# Calculated surface energy and mean nearest-neighbour distance of films with (001) faces

This entry collects surface energy and mean nearest-neighbour distance for 13 films with (001) faces. The values come from PET-MAD-S 1.6 calculations carried out in UPET.

| crystal | crystal structure | film | surface energy (J/m²) | mean nearest-neighbour distance (Å) |
|---|---|---|---|---|
| LaB12(001) | Fm-3m | 7.6 Å | 3.035 | 1.75 |
| BaSiN2(001) | Cmce | 3.8 Å | 1.284 | 1.88 |
| TaB(001) | Cmcm | 7.9 Å | 3.705 | 2.07 |
| Ti4VCN4(001) | Immm | 22.3 Å | 3.017 | 2.07 |
| TiNbN2(001) | I4_1/amd | 4.3 Å | 1.124 | 2.11 |
| PdAs2(001) | Pa-3 | 12.2 Å | 0.907 | 2.44 |
| Ta2MoSi6(001) | C222 | 13.1 Å | 2.318 | 2.55 |
| Ag2Se(001) | P2_12_12_1 | 11.5 Å | 0.390 | 2.61 |
| VPt2(001) | Immm | 16.8 Å | 2.149 | 2.68 |
| Al4Cu(001) | Immm | 21.1 Å | 1.179 | 2.69 |
| SnSe(001) | rock salt | 14.9 Å | 0.233 | 2.86 |
| Pb4TeSe2S(001) | C2/m | 21.3 Å | 0.412 | 2.91 |
| BaS(001) | rock salt | 9.6 Å | 0.391 | 3.16 |

On the whole, the mean nearest-neighbour distance tends to be smaller where the surface energy is higher. Compare VPt2(001) and TiNbN2(001): the surface energy is higher for VPt2(001) (2.149 J/m² as opposed to 1.124 J/m²), yet the mean nearest-neighbour distance of VPt2(001) is larger, at 2.68 Å against 2.11 Å. The largest mean nearest-neighbour distance here belongs to BaS(001) (3.16 Å), and the smallest to LaB12(001) (1.75 Å).